Density and volume per atom in a set of crystals that contain arsenic

This table gathers calculated density and volume per atom for 13 crystals that contain arsenic. The calculations were done in VASP with PBE. The mean atomic mass in the table is not a result of the calculations. It follows directly from the formula.

```
crystal	mean atomic mass (u)	density (g/cm³)	volume per atom (Å³)
AlB3As4 (P3m1)	44.9	4.62	16.1
BAs (I4_1md)	42.9	4.14	17.2
Al3As2N (Imm2)	40.8	3.72	18.2
Si2As (P4/mbm)	43.7	3.87	18.8
Ga2AsP (P4/nmm)	61.3	5.09	20.0
NbAs (wurtzite)	83.9	6.62	21.1
AlAs5 (P6/mmm)	66.9	5.17	21.5
GaAsSe2 (P6/mmm)	75.6	5.75	21.8
Ga3As2P (Cc)	65.0	4.74	22.8
Al5GaAs6 (P-4m2)	54.5	3.83	23.7
Ti3As4 (P-43m)	63.3	4.17	25.2
AsTe2 (P6/mmm)	110.0	7.00	26.1
Pb4As (P6/mmm)	180.7	6.38	47.0
```

- On the whole, the mean atomic mass goes up with the density: where the density is higher, the mean atomic mass tends to be higher too.
- BAs and Al5GaAs6 go against this. Although BAs has the higher density of the two, 4.14 g/cm³ against 3.83 g/cm³, its mean atomic mass is lower, 42.9 u against 54.5 u.
- The lower density of Al5GaAs6 compared with BAs comes from the space its atoms occupy. Its volume per atom is 23.7 Å³, against 17.2 Å³ for BAs, and since density is the mean atomic mass over the volume per atom, this outweighs the heavier atoms of Al5GaAs6.
- The mean density is 4.33 g/cm³ for the 4 crystals that contain aluminium and 5.31 g/cm³ for those that do not.
- AsTe2 has the highest density here, 7.00 g/cm³, while Al3As2N has the lowest density, 3.72 g/cm³.